Calculated ionisation energy, electron affinity and minimum direct gap of films that contain cadmium

Table entries give the ionisation energy, electron affinity and minimum direct gap for 6 films that contain cadmium. These values come from PBEsol calculations carried out in VASP 6.6.1. The geometries used here come from an earlier relaxation with LDA.

| crystal | crystal structure | film | ionisation energy (eV) | electron affinity (eV) | minimum direct gap (eV) |
|---|---|---|---|---|---|
| Cd3TeSe2(10-10) | – | 11 Å, Te at the surface | 5.01 | 4.24 | 0.8 |
| ScInCdO4(11-20) | R3m | 8.5 Å | 5.43 | 3.79 | 1.7 |
| Cd2TeSe(11-20) | P3m1 | 8.8 Å | 5.54 | 3.94 | 1.6 |
| CdSe(10-10) | – | 11 Å, Se at the surface | 5.61 | 4.44 | 1.2 |
| Zn3Cd2Se2S3(11-20) | R3m | 3.9 Å | 5.96 | 3.43 | 2.5 |
| MgCdS2(11-20) | P3m1 | 8.1 Å | 6.32 | 3.75 | 2.6 |

In general, the ionisation energy rises with the minimum direct gap, though not in every case. The tendency does not hold for ScInCdO4(11-20) and CdSe(10-10). Of the two, ScInCdO4(11-20) has the larger minimum direct gap, at 1.7 eV compared with 1.2 eV. Its ionisation energy, however, is lower: 5.43 eV compared with 5.61 eV. The ionisation energy ranges from 5.01 eV for Cd3TeSe2(10-10) to 6.32 eV for MgCdS2(11-20).